# A comparison of ionisation energy, electron affinity, energy above the bulk and band gap for sheets that contain bromine

In the following table I have gathered the ionisation energy, electron affinity, energy above the bulk and band gap of 14 sheets that contain bromine, which were obtained from PBE+D3(BJ) calculations carried out in GPAW.

```
crystal	form	ionisation energy (eV)	electron affinity (eV)	energy above the bulk (J/m²)	band gap (eV)
MoTe4Br	2 layers	4.9	4.000	0.43	0.9
Bi4BrCl3O4	single layer	7.4	4.708	0.38	2.6
CaHBr	3 layers	6.8	2.737	0.33	4.1
NbSe2Br2	2 layers	5.1	4.168	0.31	1.0
LiCuBr2	4 layers	5.5	3.517	0.30	1.9
NaLiNb2Br12	single layer	6.7	5.215	0.27	1.5
NiBr2	3 layers	5.9	5.204	0.26	0.7
MgZnBr4	3 layers	7.1	3.663	0.22	3.4
ZnCdBr4	2 layers	7.0	3.929	0.22	3.1
MgGeBr6	2 layers	7.1	5.581	0.20	1.5
Mg2BrCl3	2 layers	7.8	2.374	0.19	5.5
CaCdBr4	single layer	7.4	3.987	0.19	3.4
SbBr3	2 layers	6.6	4.229	0.18	2.4
YBr3	2 layers	7.4	3.559	0.18	3.8
```

There is a tendency in the table for a larger band gap to go together with a smaller electron affinity, even if not every crystal fits it. An example that breaks the trend is CaCdBr4, whose band gap of 3.4 eV is larger than the 1.9 eV of LiCuBr2, but whose electron affinity of 3.987 eV is larger than the 3.517 eV of LiCuBr2. The two ends of the range of electron affinity are MgGeBr6, with the largest electron affinity of 5.581 eV, and Mg2BrCl3, with the smallest electron affinity of 2.374 eV.